Here are 11 films that contain indium. Their electron affinity, minimum direct gap and ionisation energy were calculated with HSE06@PBE in GPAW. The crystal structures used here were relaxed with r2SCAN first.

```
crystal           crystal structure    film  electron affinity (eV)  minimum direct gap (eV)  ionisation energy (eV)
AlIn2Sb3(100)                 I-4m2   6.9 Å                    4.29                      1.2                    4.95
Ga2InAs3(010)                Cmc2_1   7.1 Å                    3.61                      1.7                    5.30
YGaIn2N4(010)                    Cm   7.1 Å                    3.38                      1.9                    5.24
Al2InAs3(11-20)                P3m1   8.2 Å                    3.75                      2.1                    5.61
InCl(001)                      Cmcm  15.8 Å                    3.16                      2.3                    5.31
RbInTe2(101)                 I4/mcm   8.5 Å                    2.96                      2.3                    5.11
Ga4InP5(010)                     Cm   3.9 Å                    3.43                      2.8                    6.00
In2O3(0001)                    R-3c   9.8 Å                    4.68                      2.8                    7.47
InAgS2(110)                   I-42d   4.2 Å                    3.80                      3.1                    6.89
MgHfIn2O6(11-20)              P-3m1   5.2 Å                    3.47                      3.3                    6.78
KInS2(11-20)                   R-3m   7.8 Å                    2.53                      3.5                    5.91
```

- A larger minimum direct gap usually goes with a higher ionisation energy.
- One exception is KInS2(11-20). Its minimum direct gap is larger than that of In2O3(0001) (3.5 eV vs 2.8 eV), but its ionisation energy is lower (5.91 eV vs 7.47 eV).
- KInS2(11-20) tops the table in minimum direct gap with 3.5 eV, while AlIn2Sb3(100) sits at the bottom with 1.2 eV.